**Effective hole mass and minimum direct gap of crystals of space group R-3m**

With r2SCAN in GPAW, the effective hole mass and minimum direct gap were calculated for 8 crystals of space group R-3m. The results are listed in the table. Relaxation of the structures was done beforehand, with PBEsol.

| crystal | hole mass (mₑ) | minimum direct gap (eV) |
|---|---|---|
| B | 0.3 | 1.873 |
| NaN3 | 2.2 | 4.875 |
| KYTe2 | 0.4 | 2.535 |
| RbYTe2 | 0.4 | 2.504 |
| CsYTe2 | 0.4 | 2.349 |
| PtSn3S8 | 1.0 | 1.331 |
| NaLuS2 | 0.5 | 3.637 |
| LiSbTe2 | 0.5 | 0.967 |

The minimum direct gap ranges from 0.967 eV for LiSbTe2 to 4.875 eV for NaN3. A clear link between effective hole mass and minimum direct gap is not seen here. Down one group, with all else kept, the minimum direct gap falls step by step: KYTe2 2.535 eV, RbYTe2 2.504 eV, CsYTe2 2.349 eV.